The table below lists the ionisation energy, electron affinity and band gap of 17 films with (100) faces. I calculated all values with r2SCAN in VASP. I used crystal structures that had already been relaxed with PBE.

```json
[
  {"crystal": "BaFe2P2O8(100)", "crystal structure": "P-1", "film": "8.1 Å", "ionisation energy (eV)": 4.36, "electron affinity (eV)": 3.67, "band gap (eV)": 0.688},
  {"crystal": "CaHfTeO2(100)", "crystal structure": "I4mm", "film": "3.8 Å", "ionisation energy (eV)": 4.53, "electron affinity (eV)": 2.51, "band gap (eV)": 2.015},
  {"crystal": "GaIn2Sb2As(100)", "crystal structure": "Imm2", "film": "8.9 Å", "ionisation energy (eV)": 4.83, "electron affinity (eV)": 3.84, "band gap (eV)": 0.997},
  {"crystal": "Cd3Hg2Te4Se(100)", "crystal structure": "I-4m2", "film": "7.0 Å", "ionisation energy (eV)": 5.34, "electron affinity (eV)": 4.09, "band gap (eV)": 1.258},
  {"crystal": "In5As4P(100)", "crystal structure": "I-4m2", "film": "4.3 Å", "ionisation energy (eV)": 5.37, "electron affinity (eV)": 3.61, "band gap (eV)": 1.754},
  {"crystal": "Ga5Sb2As2P(100)", "crystal structure": "Imm2", "film": "4.2 Å", "ionisation energy (eV)": 5.38, "electron affinity (eV)": 3.82, "band gap (eV)": 1.559},
  {"crystal": "Al2SeS(100)", "crystal structure": "Pmn2_1", "film": "11.2 Å", "ionisation energy (eV)": 5.49, "electron affinity (eV)": 4.01, "band gap (eV)": 1.482},
  {"crystal": "Al2GaAs3(100)", "crystal structure": "–", "film": "10 Å, As at the surface", "ionisation energy (eV)": 5.49, "electron affinity (eV)": 4.35, "band gap (eV)": 1.139},
  {"crystal": "Cd3TeSeS(100)", "crystal structure": "Imm2", "film": "6.6 Å", "ionisation energy (eV)": 5.61, "electron affinity (eV)": 4.03, "band gap (eV)": 1.581},
  {"crystal": "AlIn2AsP2(100)", "crystal structure": "Imm2", "film": "4.2 Å", "ionisation energy (eV)": 5.75, "electron affinity (eV)": 3.55, "band gap (eV)": 2.199},
  {"crystal": "Ti2SO3(100)", "crystal structure": "–", "film": "9 Å, S at the surface", "ionisation energy (eV)": 6.52, "electron affinity (eV)": 6.21, "band gap (eV)": 0.311},
  {"crystal": "Zr2SiSnO8(100)", "crystal structure": "I-4m2", "film": "10.2 Å", "ionisation energy (eV)": 7.19, "electron affinity (eV)": 4.12, "band gap (eV)": 3.068},
  {"crystal": "SiO2(100)", "crystal structure": "P4_12_12", "film": "12.7 Å", "ionisation energy (eV)": 7.23, "electron affinity (eV)": 4.32, "band gap (eV)": 2.912},
  {"crystal": "NbVO5(100)", "crystal structure": "Pmn2_1", "film": "7.4 Å", "ionisation energy (eV)": 7.31, "electron affinity (eV)": 4.97, "band gap (eV)": 2.338},
  {"crystal": "Ga2O3(100)", "crystal structure": "C2/m", "film": "12.1 Å", "ionisation energy (eV)": 7.39, "electron affinity (eV)": 4.80, "band gap (eV)": 2.597},
  {"crystal": "TiO2(100)", "crystal structure": "rutile", "film": "13.9 Å", "ionisation energy (eV)": 7.97, "electron affinity (eV)": 5.40, "band gap (eV)": 2.571},
  {"crystal": "SiGeO4(100)", "crystal structure": "Cmmm", "film": "12.3 Å", "ionisation energy (eV)": 8.46, "electron affinity (eV)": 5.24, "band gap (eV)": 3.222}
]
```

If I sort the table by band gap, SiGeO4(100) comes out on top at 3.222 eV and Ti2SO3(100) at the bottom at 0.311 eV. Crystals with a larger band gap mostly turn out to have a higher ionisation energy as well. CaHfTeO2(100) and Ti2SO3(100) break the pattern. With 2.015 eV, CaHfTeO2(100) has the larger band gap (against 0.311 eV for Ti2SO3(100)), while its ionisation energy of 4.53 eV is lower than the 6.52 eV of Ti2SO3(100). If I separate the 3 crystals that contain silicon from the others, their mean band gap comes to 3.067 eV, compared with 1.606 eV.